## Surface energy and mean nearest-neighbour distance in a set of films with (100) faces

The table below lists the surface energy and mean nearest-neighbour distance of 8 films with (100) faces, all calculated with MACE-MPA-0 in MACE 0.3.16.

| crystal | crystal structure | film | surface energy (J/m²) | mean nearest-neighbour distance (Å) |
|---|---|---|---|---|
| NbRuO4(100) | Cmmm | 6.5 Å | 0.87 | 1.9477 |
| CdCoAs(100) | P4/nmm | 6.0 Å | 0.63 | 2.4701 |
| MgHg4S5(100) | I-4m2 | 8.3 Å | 0.21 | 2.4996 |
| Ni2CuSn(100) | Ama2 | 8.5 Å | 1.19 | 2.5563 |
| Ga3In2As5(100) | C2 | 9.2 Å | 0.69 | 2.5804 |
| Ta4NiRu(100) | I422 | 12.5 Å | 2.45 | 2.5896 |
| VAl3(100) | I4/mmm | 5.6 Å | 1.69 | 2.6298 |
| NaAlGe(100) | P4/nmm | 4.2 Å | 0.61 | 2.6785 |

We see no systematic link between the surface energy and the mean nearest-neighbour distance among these crystals. The surface energy spans from 0.21 J/m² for MgHg4S5(100) up to 2.45 J/m² for Ta4NiRu(100).